## Calculated shear modulus, density and elastic constant C33 for crystals of space group P-6

For 7 crystals of space group P-6 we calculated the shear modulus, density and elastic constant C33 with MACE-MPA-0 in MACE, and the table collects those values. The mean atomic mass is set by the formula alone, and the calculations don't enter into it.

```
crystal      shear modulus (GPa)  density (g/cm³)  C33 (GPa)  mean atomic mass (u)
Ta3Pt3SiGe2                57.56             15.1      269.2                 144.6
Ta3Ru3SiGe2                68.90             12.2      261.1                 113.3
Ti3Ir3Si2Ge                89.98             10.6      287.2                  94.3
Co3Mo3SiGe2                75.14              9.1      276.2                  70.9
Co3Pd3Si2Ge                69.45              8.9      241.8                  69.4
TaNb5C6                    80.11              8.0      503.1                  59.8
Si3Pb3N8                   34.08              6.7      185.6                  58.4
```

Among these crystals, TaNb5C6 has the highest elastic constant C33, 503.1 GPa, while Si3Pb3N8 has the lowest, 185.6 GPa. So shear modulus and elastic constant C33 tend to rise together, and a higher shear modulus generally means a higher elastic constant C33. Against the trend, Co3Pd3Si2Ge has a higher shear modulus than Ta3Pt3SiGe2, 69.45 GPa against 57.56 GPa, and an elastic constant C33 that is lower, 241.8 GPa against 269.2 GPa. Averaged over the 3 crystals that contain tantalum, the elastic constant C33 is 344.5 GPa, while the others come to 247.7 GPa.